### Maximum atomic spin moment, mean nearest-neighbour distance, density of states near the Fermi level and degree of spin polarisation near the Fermi level for a set of crystals of space group Fm-3m

Table 1 lists the maximum atomic spin moment, mean nearest-neighbour distance, density of states near the Fermi level and degree of spin polarisation near the Fermi level of 6 crystals of space group Fm-3m, calculated at the PBEsol level with VASP.

| crystal | max. spin moment of an atom (μB) | mean nearest-neighbour distance (Å) | DOS within 0.2 eV of the Fermi level (states/eV per atom) | degree of spin polarisation (%) |
|---|---|---|---|---|
| SrZrRu2O6 | 0.52 | 2.095 | 0.7 | 51.5 |
| Sc2AlFeO6 | 0.94 | 1.956 | 0.3 | 96.1 |
| SrRu2SnO6 | 1.03 | 2.118 | 0.6 | 10.2 |
| CaLaCo2O6 | 1.57 | 2.026 | 0.9 | 82.3 |
| FeNi7 | 2.77 | 2.457 | 1.2 | 74.9 |
| Rb2LiMnF6 | 3.64 | 2.154 | 0.5 | 100.0 |

Rb2LiMnF6 shows the largest maximum atomic spin moment in the set, 3.64 μB, and SrZrRu2O6 the smallest, 0.52 μB. Across the table, mean nearest-neighbour distance and maximum atomic spin moment broadly rise together. One departure from this trend involves SrZrRu2O6 and Sc2AlFeO6: although the mean nearest-neighbour distance of SrZrRu2O6 is larger (2.095 Å versus 1.956 Å), its maximum atomic spin moment, 0.52 μB, is smaller than that of Sc2AlFeO6, 0.94 μB.